# Density of states near the Fermi level and transverse speed of sound of crystals of space group Pnma

Below are 7 crystals of space group Pnma. The density of states near the Fermi level and transverse speed of sound in the table come from r2SCAN calculations run in VASP.

| crystal | DOS within 0.2 eV of the Fermi level (states/eV per atom) | transverse speed of sound (km/s) |
|---|---|---|
| MoP | 0.5 | 4.070 |
| CoAs | 0.6 | 3.272 |
| TiSi | 0.3 | 4.997 |
| PtSi | 0.2 | 2.488 |
| ZrSi | 0.2 | 4.204 |
| IrGe | 0.5 | 2.239 |
| PdGe | 0.2 | 2.404 |

I could not find a consistent link between the density of states near the Fermi level and the transverse speed of sound in these data. TiSi has the highest transverse speed of sound in the table at 4.997 km/s, and IrGe the lowest transverse speed of sound at 2.239 km/s.